So what's in the table: 17 crystals that contain silver, with elastic constant C13, elastic constant C11 and formation energy for each, worked out using PET-OMat-S in UPET.

```
crystal,C13 (GPa),C11 (GPa),formation energy (eV/atom)
AgMo3 (Fm-3m),159.49,249.9,0.567
Ag2PdH4 (I4/mmm),54.35,119.6,0.154
InNi3CuAg (P-6m2),57.05,153.2,0.148
InAg9Sn2 (P-6m2),46.41,88.6,0.045
NiCu2Ag3Sn2 (R3m),64.18,95.4,0.044
MgGa2AgGe2 (P3m1),49.53,55.2,0.041
Al3Ag (I4/mmm),62.37,96.0,0.040
NiCu4AgSn2 (R3m),78.43,153.9,0.039
NiAg2Au4Pt (P4/mmm),133.17,216.2,0.027
In2AgAuSn2 (P-6m2),35.37,68.3,0.000
Ag5Sn (R32),57.99,103.1,-0.023
K3NaAg8 (P3m1),19.21,54.0,-0.032
CoAgAu4Sn6 (P3m1),52.03,86.4,-0.130
LaNiAg (P-6m2),49.83,80.4,-0.223
AgInTe2 (R3m),20.51,52.6,-0.254
Al2NiAg (P-6m2),62.73,133.3,-0.257
KAgCl2 (P-3m1),17.96,36.7,-1.291
```

Roughly speaking, crystals with a higher elastic constant C11 tend to have a higher elastic constant C13 too. One exception is InNi3CuAg against NiCu2Ag3Sn2: InNi3CuAg has the higher elastic constant C11 (153.2 GPa versus 95.4 GPa), but its elastic constant C13 is lower, 57.05 GPa versus 64.18 GPa. The range of elastic constant C13 runs from 17.96 GPa for KAgCl2 up to 159.49 GPa for AgMo3.